**Calculated electron affinity, band gap and ionisation energy for films with (110) faces**

For 10 films with (110) faces we calculated electron affinity, band gap and ionisation energy with PBE+D4, using CP2K, and collected the results in the table. Before these calculations, the structures were relaxed with PBE.

```
crystal         crystal structure    film  electron affinity (eV)  band gap (eV)  ionisation energy (eV)
InCuSe2(110)                I-42d   8.3 Å                    4.37          0.613                    4.98
InN(110)              zinc blende  10.7 Å                    4.80          0.405                    5.21
AlAs(110)             zinc blende  16.2 Å                    4.35          1.038                    5.38
AlN(110)                rock salt   7.2 Å                    3.88          0.752                    4.63
BaSrCl2F2(110)               Imma   8.6 Å                    1.34          5.155                    6.50
CuInS2(110)                 I-42d   7.9 Å                    4.38          0.681                    5.06
BaO(110)                rock salt  11.9 Å                    1.07          1.615                    2.68
ZnO(110)              zinc blende   6.5 Å                    4.65          1.379                    6.03
NaC(110)                 I4_1/acd   4.8 Å                    0.96          3.753                    4.71
ZnHgO2(110)                  Cmmm   6.1 Å                    5.35          0.185                    5.53
```

The band gap ranges from 0.185 eV for ZnHgO2(110) up to 5.155 eV for BaSrCl2F2(110). In most pairs, the crystal with the larger electron affinity has the smaller band gap. Compare ZnO(110) with InCuSe2(110). With 4.65 eV, ZnO(110) has a larger electron affinity than InCuSe2(110) (4.37 eV), and still its band gap of 1.379 eV is larger than that of InCuSe2(110), which is 0.613 eV.